## Summary of defect formation energy and density of states near the Fermi level across indium vacancies in crystals that contain indium

Below are defect formation energy and density of states near the Fermi level of 6 indium vacancies in crystals that contain indium. All values come from r2SCAN calculations run in VASP.

| crystal | crystal structure | defect | defect formation energy (eV) | DOS within 0.4 eV of the Fermi level (states/eV per atom) |
|---|---|---|---|---|
| Ac3In | P6_3/mmc | In vacancy, cell of 23 atoms | 2.02 | 1.19 |
| Al3GaIn2As6 | C2/m | In vacancy, cell of 35 atoms | 0.92 | 0.33 |
| Ca2In8Ag | P4/mmm | In vacancy (site 2 of 3), cell of 32 atoms | 0.86 | 0.41 |
| GaInTe2 | P4/mmm | In vacancy, cell of 31 atoms | 0.52 | 0.38 |
| InAg3 | P-3m1 | In vacancy, cell of 35 atoms | 0.16 | 0.30 |
| TaNbIn2N4 | P-6m2 | In vacancy, cell of 31 atoms | -1.09 | 0.28 |

The defect formation energy ranges from -1.09 eV for the In vacancy in TaNbIn2N4 to 2.02 eV for the In vacancy in Ac3In. As a rule, though not without exceptions, a crystal with a higher defect formation energy also has a higher density of states near the Fermi level. The comparison between the In vacancy in Al3GaIn2As6 and the In vacancy in Ca2In8Ag breaks the pattern. The defect formation energy is 0.92 eV for the In vacancy in Al3GaIn2As6 and 0.86 eV for the In vacancy in Ca2In8Ag, but the density of states near the Fermi level of the In vacancy in Al3GaIn2As6, 0.33 states/eV per atom, is lower than the 0.41 states/eV per atom found for the In vacancy in Ca2In8Ag.

The defect energies assume neutral defects and atoms exchanged with the pure elements.